### Crystals that contain gallium: minimum direct gaps

Below are 7 crystals that contain gallium. Their minimum direct gaps were calculated using LDA as implemented in ABINIT. All structures were relaxed with r2SCAN before these calculations. The mean atomic mass is not a calculated result but follows from the formula.

| crystal | structure | mean atomic mass (u) | minimum direct gap (eV) |
|---|---|---|---|
| GaCu2BiO4 | P-3m1 | 58.7 | 1.162 |
| GaAg2BiO4 | P-3m1 | 69.8 | 1.625 |
| GaAu2BiO4 | P-3m1 | 92.1 | 1.170 |
| GaN | P4_2/mnm | 41.9 | 1.944 |
| TiGaAu | half-Heusler | 104.9 | 0.883 |
| Al2GaInN4 | Pm | 36.8 | 1.726 |
| Li2GaInS4 | I-42m | 40.8 | 1.838 |

On the whole, the mean atomic mass is lower where the minimum direct gap is larger. Compare GaN and Al2GaInN4: 1.944 eV against 1.726 eV for the minimum direct gap, but 41.9 u against 36.8 u for the mean atomic mass, so the mean atomic mass of GaN is higher despite its larger minimum direct gap. The minimum direct gap along GaCu2BiO4 1.162 eV, GaAg2BiO4 1.625 eV, GaAu2BiO4 1.170 eV, in which only one element changes down its group, follows no single direction. The minimum direct gap hardly separates GaCu2BiO4 (1.162 eV) from GaAu2BiO4 (1.170 eV), yet their mean atomic masses are 58.7 u and 92.1 u.